Defect formation energy, outward shift of the neighbours and maximum shift of a host atom of point defects in crystals that contain aluminium

Below are 9 point defects in crystals that contain aluminium. For each one the defect formation energy, outward shift of the neighbours and maximum shift of a host atom were calculated with PBE, using GPAW.

| crystal | crystal structure | defect | defect formation energy (eV) | mean outward shift of neighbours (Å) | max. shift of a host atom (Å) |
|---|---|---|---|---|---|
| Al2AsP | P3m1 | P vacancy, cell of 35 atoms | 4.038 | -0.197 | 0.538 |
| Al2CoRu | Heusler | Ru vacancy, cell of 31 atoms | 1.551 | -0.048 | 0.048 |
| Al2Si | CdI2 type | Al-on-Si antisite, cell of 27 atoms | -0.116 | -0.012 | 0.058 |
| AlGaInAs3 | P3m1 | As-on-In antisite, cell of 24 atoms | 1.374 | 0.005 | 0.073 |
| Al8As5P3 | Cm | As-on-P antisite (site 2 of 3), cell of 32 atoms | 0.274 | 0.058 | 0.070 |
| Li2AlGaTe4 | I-4 | Li-on-Ga antisite, cell of 32 atoms | 1.321 | 0.088 | 0.124 |
| Ga3AlAs4 | Cm | As-on-Ga antisite (site 1 of 3), cell of 32 atoms | 1.900 | 0.118 | 0.149 |
| Al2GaAs2P | P3m1 | As-on-Al antisite (next to 3 As and 1 P), cell of 24 atoms | 2.292 | 0.128 | 0.136 |
| AlB2P3 | P3m1 | P-on-B antisite (site 2 of 2), cell of 24 atoms | 2.105 | 0.215 | 0.221 |

Sort the crystals by maximum shift of a host atom. The defect formation energy then mostly grows as well. So a larger maximum shift of a host atom tends to mean a higher defect formation energy. The trend fails for the As-on-P antisite in Al8As5P3 and the Ru vacancy in Al2CoRu. Their maximum shift of a host atom values are 0.070 Å and 0.048 Å. Their defect formation energy values are 0.274 eV and 1.551 eV. The defect formation energy of the As-on-P antisite in Al8As5P3 is lower, although its maximum shift of a host atom is larger.

On average, the maximum shift of a host atom is 0.241 Å for the crystals that contain phosphorus, of which there are 4. It is 0.090 Å for the rest. The P vacancy in Al2AsP has the largest maximum shift of a host atom in the table, 0.538 Å. The smallest maximum shift of a host atom belongs to the Ru vacancy in Al2CoRu, with 0.048 Å.

Each defect is neutral. Its energy assumes that atoms are exchanged with the pure elements.